Overview of effective electron mass, band gap and lattice parameter b for crystals of space group P1 that contain nitrogen

For 11 crystals of space group P1 that contain nitrogen we calculated the effective electron mass, band gap and lattice parameter b with r2SCAN in VASP, and the results are in the table below.

| crystal | electron mass (mₑ) | band gap (eV) | b (Å) |
|---|---|---|---|
| MgZn3Si2Ge2N8 | 0.3 | 3.33 | 5.35 |
| Zn5CdW2N8 | 0.8 | 2.63 | 5.73 |
| ZrTiSi2N4O2 | 2.6 | 3.12 | 5.54 |
| Zn4SiGeSn2N8 | 0.2 | 1.66 | 5.60 |
| Zn4PC4N7 | 1.3 | 2.97 | 6.71 |
| Sc4AlGa2BN8 | 1.1 | 1.94 | 5.99 |
| Y2Sc4AlGaN8 | 0.3 | 0.96 | 6.36 |
| Al5Ga3P4N4 | 0.4 | 0.69 | 6.97 |
| ZnCd5W2N8 | 0.7 | 1.63 | 5.99 |
| Mg4Si3GeN8 | 0.3 | 4.37 | 5.33 |
| Al7GaP4N4 | 0.4 | 0.57 | 6.95 |

In terms of lattice parameter b, Mg4Si3GeN8 sits at the low end with 5.33 Å and Al5Ga3P4N4 at the high end with 6.97 Å. On the whole, the band gap and the lattice parameter b move in opposite directions: a larger band gap tends to come with a smaller lattice parameter b. Zn4PC4N7 and Zn4SiGeSn2N8 go the other way. Although the band gap of Zn4PC4N7 (2.97 eV) is larger than that of Zn4SiGeSn2N8 (1.66 eV), the lattice parameter b of Zn4PC4N7 (6.71 Å) is larger than that of Zn4SiGeSn2N8 (5.60 Å). If we split the table, the 3 crystals that contain phosphorus average 6.88 Å in lattice parameter b, and the remaining ones 5.74 Å.